### Mean nearest-neighbour distance, Fermi velocity and formation energy across crystals that contain aluminium

Using the unnamed code with r2SCAN, we obtained the mean nearest-neighbour distance, Fermi velocity and formation energy of 9 crystals that contain aluminium, listed in the table below.

| crystal | mean nearest-neighbour distance (Å) | mean Fermi velocity (×10⁵ m/s) | formation energy (eV/atom) |
|---|---|---|---|
| NbAl2Ir (I-4m2) | 2.73 | 3.544 | -0.5287 |
| AlMo3 (Immm) | 2.65 | 3.985 | -0.1113 |
| LaAlGe (P-6m2) | 2.76 | 4.461 | -0.7913 |
| TaAlPt2 (P4/mmm) | 2.68 | 4.927 | -0.8423 |
| AlCu2Ru (F-43m) | 2.54 | 5.357 | -0.1794 |
| Hf2AlN (R-3m) | 2.42 | 5.494 | -1.1016 |
| AlSb (NiAs type) | 2.86 | 8.489 | 0.0153 |
| AlPd (CsCl type) | 2.64 | 10.334 | -0.8987 |
| AlIn (CsCl type) | 3.04 | 15.333 | 0.2563 |

The mean nearest-neighbour distance and the formation energy tend to move together. Where the mean nearest-neighbour distance is larger, the formation energy is mostly higher too. LaAlGe and AlMo3 go against this tendency. LaAlGe has the larger mean nearest-neighbour distance (2.76 Å against 2.65 Å), yet its formation energy, -0.7913 eV/atom, is lower than that of AlMo3, -0.1113 eV/atom. The mean nearest-neighbour distance barely separates AlMo3 (2.65 Å) from AlPd (2.64 Å), while the formation energy does: -0.1113 eV/atom against -0.8987 eV/atom.